In this round I calculated bulk modulus and shear modulus for 12 crystals of four elements using MACE 0.3.16 with MACE-MPA-0, and I list the values here. These results do not establish that all of the crystals can be made. Some of them exist so far only on paper.

\begin{tabular}{lrrr}
\hline
crystal & structure & bulk modulus (GPa) & shear modulus (GPa) \\
\hline
MgCuSeS & P3m1 & 54 & 11 \\
SiGeC2O8 & P1 & 58 & 31 \\
AlInSO2 & P1 & 64 & 35 \\
LiRePb2O6 & Fm-3m & 79 & 25 \\
MgTiPtO4 & Imma & 100 & 27 \\
Hf2Si2SO7 & Cm & 112 & 59 \\
ScIn2Cu3O6 & P-3m1 & 117 & 34 \\
Co3PdSi3Ge & Pm & 164 & 73 \\
LuTa2AlO8 & P2 & 182 & 64 \\
TiNb2Co7Mo3 & R3m & 188 & 77 \\
MnCo2Ni2Pt3 & P4mm & 188 & 87 \\
HfTa2SiC2 & P-3m1 & 198 & 74 \\
\hline
\end{tabular}

As far as I can see, the shear modulus tends to follow the bulk modulus: where the bulk modulus is higher, the shear modulus is usually higher too. The trend does not hold for LiRePb2O6 and SiGeC2O8. Although the bulk modulus of LiRePb2O6 is higher (79 GPa compared with 58 GPa), its shear modulus of 25 GPa is lower than the 31 GPa of SiGeC2O8. Among the crystals that contain cobalt, 3 in all, the bulk modulus averages 180 GPa, against 107 GPa for the others.